## Calculated band gap and surface energy of films with (111) faces

This table holds calculated band gap and surface energy for 8 films with (111) faces. The calculations used LDA as implemented in CP2K 2026.2.

```
crystal     crystal structure    film  band gap (eV)  surface energy (J/m²)
Co(111)                   fcc   4.0 Å            0.0                  2.586
Ni3Ge(111)         Cu3Au type  10.2 Å            0.0                  2.166
NiSi2(111)           fluorite   9.4 Å            0.0                  1.315
Mg2C(111)        antifluorite  12.5 Å            1.0                  0.941
Ag2O(111)               Pn-3m   5.4 Å            0.7                  0.754
Te(111)                 Pm-3m  10.9 Å            0.0                  0.434
CaCl2(111)           fluorite   7.6 Å            5.0                  0.315
Na2Te(111)       antifluorite   8.2 Å            2.2                  0.263
```

In most cases, the band gap is smaller where the surface energy is higher. Mg2C(111) runs against this: its surface energy is higher than that of Te(111) (0.941 J/m² against 0.434 J/m²), yet its band gap is larger (1.0 eV against 0.0 eV). Co(111) has the highest surface energy in the table (2.586 J/m²), and Na2Te(111) has the lowest surface energy (0.263 J/m²).